For 13 crystals of three elements I computed the minimum direct gaps with r2SCAN. The calculations were carried out in the unnamed code, and the table summarizes the results. Before these calculations, I had relaxed all structures with r2SCAN+D3(BJ). I obtained the mean atomic mass from the chemical formula alone, not from the calculations.

```
crystal,mean atomic mass (u),minimum direct gap (eV)
HfTiSe6 (Pm),87.52,0.56
SbBr3O (C2/m),75.49,0.31
Bi2SeO5 (Aem2),72.12,3.39
WMoS4 (P-3m1),68.01,1.57
Zr3Hf2S10 (C2/m),63.42,1.32
ZnSn3O4 (Pmm2),60.69,1.95
ScAuF4 (Cmmm),52.99,1.37
HfTiS6 (Pm),52.34,0.89
HfTiO6 (Pm),40.29,2.64
B2AsN (Amm2),27.64,0.90
B2PN (Amm2),16.65,1.39
ZnH6C2 (P2_1/c),10.61,4.92
H3C4N (P-1),8.13,0.22
```

I see no systematic connection between the mean atomic mass and the minimum direct gap in these data. Of the crystals in the table, ZnH6C2 has the largest minimum direct gap, 4.92 eV, and H3C4N has the smallest, 0.22 eV. With minimum direct gaps of 1.37 eV and 1.39 eV, ScAuF4 and B2PN are almost alike in this respect. Their mean atomic masses, however, are distinctly different: 52.99 u and 16.65 u.